The following table gives calculated values for the minimum optical phonon frequency and density of 11 crystals that contain arsenic. The calculations were carried out in UPET with PET-OMat-S+D3(BJ).

<table>
<tr><th>crystal</th><th>structure</th><th>min. optical phonon at Γ (cm⁻¹)</th><th>density (g/cm³)</th></tr>
<tr><td>BaSr2AsP</td><td>P4mm</td><td>15.2</td><td>3.464</td></tr>
<tr><td>LuCuAsI</td><td>P3m1</td><td>23.8</td><td>6.977</td></tr>
<tr><td>Cd2AsBr</td><td>R3m</td><td>29.2</td><td>5.102</td></tr>
<tr><td>AlGaIn2Sb3As</td><td>Amm2</td><td>29.7</td><td>5.275</td></tr>
<tr><td>GaIn2As3</td><td>P3m1</td><td>36.0</td><td>5.428</td></tr>
<tr><td>AsI3</td><td>P6_3</td><td>36.5</td><td>4.878</td></tr>
<tr><td>AlGa2SbAs2</td><td>I-4m2</td><td>56.6</td><td>4.898</td></tr>
<tr><td>Al5InAs6</td><td>C222</td><td>61.3</td><td>4.098</td></tr>
<tr><td>CeAg2As2</td><td>P-3m1</td><td>78.8</td><td>7.894</td></tr>
<tr><td>LaAsO4</td><td>I4_1/amd</td><td>86.5</td><td>5.103</td></tr>
<tr><td>AlAsN2</td><td>P3m1</td><td>100.4</td><td>3.991</td></tr>
</table>

Of the crystals in the table, CeAg2As2 has the highest density, 7.894 g/cm³, and BaSr2AsP has the lowest, 3.464 g/cm³. For the crystals listed, minimum optical phonon frequency and density appear to be unrelated.